### Calculated lattice parameter a, refractive index at 193 nm, formation energy and extinction coefficient at 193 nm of crystals with the rock-salt structure

The following table collects lattice parameter a, refractive index at 193 nm, formation energy and extinction coefficient at 193 nm for 10 crystals with the rock-salt structure. These are calculated values, obtained with r2SCAN using VASP.

| crystal | a (Å) | refractive index at 193 nm | formation energy (eV/atom) | extinction coefficient at 193 nm |
|---|---|---|---|---|
| SnTe | 6.38 | 1.585 | -0.26 | 1.7 |
| InTe | 6.23 | 1.225 | -0.39 | 1.4 |
| PbSe | 6.18 | 0.816 | -0.68 | 1.4 |
| HgS | 5.53 | 1.143 | -0.05 | 1.3 |
| MgSe | 5.46 | 2.135 | -1.46 | 2.3 |
| CdS | 5.46 | 1.600 | -0.71 | 1.9 |
| ZnSe | 5.32 | 1.388 | -0.53 | 2.4 |
| ZnS | 5.06 | 1.808 | -0.67 | 2.4 |
| ZrN | 4.59 | 2.592 | -1.99 | 1.4 |
| MgO | 4.20 | 1.957 | -3.04 | 0.2 |

Among the crystals in the table, ZrN has the highest refractive index at 193 nm (2.592), and PbSe has the lowest refractive index at 193 nm (0.816). Crystals with a higher refractive index at 193 nm tend to have a lower formation energy.

An exception is SnTe. Its refractive index at 193 nm (1.585) is higher than that of PbSe (0.816), while its formation energy (-0.26 eV/atom) is higher than that of PbSe (-0.68 eV/atom). A clear trend appears in ZnS 1.808, CdS 1.600, HgS 1.143, where only one element changes down a group: the refractive index at 193 nm decreases from each crystal to the next.